Point defects in crystals that contain molybdenum: density of states near the Fermi level and substitution energy from calculation

Using GPAW at the PBE+D3(BJ) level, the density of states near the Fermi level and substitution energy were worked out for 11 point defects in crystals that contain molybdenum, as the table shows.

| crystal | crystal structure | defect | DOS within 0.4 eV of the Fermi level (states/eV per atom) | substitution energy (eV) |
|---|---|---|---|---|
| ReMoSeS3 | P3m1 | P-doped, −3% biaxial strain in the (0001) plane, cell of 24 atoms | 0.23 | −0.4 |
| NbMoS4 | P-6m2 | Bi-doped, cell of 24 atoms | 0.23 | 5.1 |
| NbWMo2S8 | Pmm2 | P-doped, cell of 24 atoms | 0.29 | 2.0 |
| TaMoTeSe3 | P3m1 | I-doped, cell of 24 atoms | 0.31 | −0.7 |
| ReMoTe2S2 | P3m1 | Bi-doped, cell of 24 atoms | 0.32 | −0.1 |
| NbW2MoSe8 | Pmm2 | Ga-doped, cell of 24 atoms | 0.33 | 2.9 |
| VW2MoS8 | Pmm2 | Sb-doped, cell of 24 atoms | 0.37 | 5.3 |
| TiMoSe2S2 | P-6m2 | Br-doped, cell of 24 atoms | 0.42 | −0.3 |
| TiMoSe4 | P-6m2 | As-doped, cell of 24 atoms | 0.45 | 1.4 |
| ReMo3S8 | Pmm2 | In-doped, cell of 24 atoms | 0.47 | 5.0 |
| TiMoTe2S2 | P-6m2 | As-doped, cell of 24 atoms | 0.64 | 0.7 |

The substitution energies did not follow the densities of states near the Fermi level in any evident way. Among the 3 crystals that contain titanium, the density of states near the Fermi level averaged 0.50 states/eV per atom, against 0.32 states/eV per atom among the rest. The defects were neutral, and their energies referred to atoms exchanged with the pure elements.